Calculations with PET-MAD-S 1.6 in UPET gave the formation energy, bulk modulus, Young's modulus and lattice parameter c of 8 crystals of space group C222 that contain arsenic, which are listed in the table. Whether every crystal in this data set can be made was not shown by these calculations. Some are known only on paper.

| crystal | formation energy (eV/atom) | bulk modulus (GPa) | Young's modulus (GPa) | c (Å) |
|---|---|---|---|---|
| V3Si4As2 | -0.2794 | 156.7 | 280.3 | 6.45 |
| Ga2In4As4PN | -0.2869 | 68.6 | 88.1 | 5.73 |
| In3AsP2 | -0.3737 | 61.5 | 72.2 | 5.98 |
| In6AsP5 | -0.3740 | 62.9 | 74.7 | 5.94 |
| AlGaIn4As6 | -0.4136 | 58.6 | 76.8 | 5.94 |
| YScTa2Ga4As4 | -0.4329 | 110.7 | 182.6 | 5.19 |
| AlGa4InAs6 | -0.4514 | 62.5 | 93.3 | 5.74 |
| Al3AsP2 | -0.6905 | 75.0 | 112.0 | 5.54 |

The lattice parameter c was largest for V3Si4As2 and smallest for YScTa2Ga4As4, with values of 6.45 Å and 5.19 Å. Where the lattice parameter c was larger, the formation energy was mostly higher too.

Not every pair followed it. AlGaIn4As6 had a larger lattice parameter c than Ga2In4As4PN (5.94 Å against 5.73 Å), but a formation energy of -0.4136 eV/atom, which was lower than the -0.2869 eV/atom of Ga2In4As4PN. A close match in lattice parameter c (5.73 Å for Ga2In4As4PN, 5.74 Å for AlGa4InAs6) did not carry over to the formation energy, which was -0.2869 eV/atom and -0.4514 eV/atom respectively. The 4 crystals that contain gallium averaged 5.65 Å in lattice parameter c, while all other crystals averaged 5.98 Å.